# Ionisation energy and band gap of films with (11-20) faces

All of the numbers in the following table come from calculations with TASK, run in VASP. They give the ionisation energy and band gap of 11 films with (11-20) faces. The geometry of each crystal was taken from a previous relaxation, which used HSE06 as its method.

```
crystal           crystal structure    film  ionisation energy (eV)  band gap (eV)
MgS(11-20)                 wurtzite  18.1 Å                     6.9            5.9
GaSiO3(11-20)                 P-31m   9.4 Å                     7.7            5.0
MgTe(11-20)               NiAs type  12.5 Å                     6.1            3.6
SrGeTeO6(11-20)                P312  10.2 Å                     7.1            3.2
ZnAlAsSe(11-20)                 R3m   8.0 Å                     6.0            2.9
AlCdAsSe(11-20)                 R3m   8.2 Å                     5.9            2.9
SrMg2As2(11-20)               P-3m1  17.6 Å                     4.3            2.6
MgZn2P2(11-20)                P-3m1   3.9 Å                     5.1            2.6
BaMg2As2(11-20)               P-3m1  13.4 Å                     4.1            2.4
In2O3(11-20)                   R-3c  11.0 Å                     6.6            1.9
MgSnPbSe3(11-20)               P3m1   6.2 Å                     4.5            1.2
```

The ionisation energy and the band gap generally go up together here: where the ionisation energy is higher, the band gap is usually larger too. An exception can be found in In2O3(11-20) and AlCdAsSe(11-20). With 6.6 eV, In2O3(11-20) has a higher ionisation energy than AlCdAsSe(11-20) with 5.9 eV, yet its band gap (1.9 eV) is smaller than the band gap of AlCdAsSe(11-20) (2.9 eV). Among the crystals listed, 3 contain oxygen. Their ionisation energy averages 7.1 eV, compared with 5.4 eV for the others. If we sort the table by ionisation energy, GaSiO3(11-20) comes out on top with 7.7 eV, and BaMg2As2(11-20) sits at the bottom with 4.1 eV.